For 10 crystals of space group C2/m, the maximum zone-centre phonon frequency without LO shift and formation energy were computed with MACE using MACE-MPA-0. The values are collected in the table below.

```
crystal       max. phonon at Γ, no LO shift (cm⁻¹)  formation energy (eV/atom)
HfSiGe2O8                                      812                      −2.447
YScN2                                          611                      −1.795
GaBiO3                                         618                      −1.661
Zn6HgO7                                        489                      −1.226
TaNb4N5                                        557                      −0.951
Sc4CoIr7                                       254                      −0.720
CsYNi4As4                                      290                      −0.534
LaCoP3                                         460                      −0.523
Co2NiPtSi8                                     358                      −0.447
Ge3Sb2Te3Se3                                   148                      −0.134
```

The highest formation energy in the table, −0.134 eV/atom, belongs to Ge3Sb2Te3Se3, whereas HfSiGe2O8 has the lowest, −2.447 eV/atom. Broadly speaking, formation energy and maximum zone-centre phonon frequency without LO shift move in opposite directions: the crystals whose formation energy is higher mostly show a lower maximum zone-centre phonon frequency without LO shift. The tendency is not without exceptions. Thus LaCoP3 has a higher formation energy than Sc4CoIr7 (−0.523 eV/atom against −0.720 eV/atom), yet its maximum zone-centre phonon frequency without LO shift is higher: 460 cm⁻¹ compared with 254 cm⁻¹. The 3 crystals that contain oxygen have a mean formation energy of −1.778 eV/atom, compared with −0.729 eV/atom for the rest.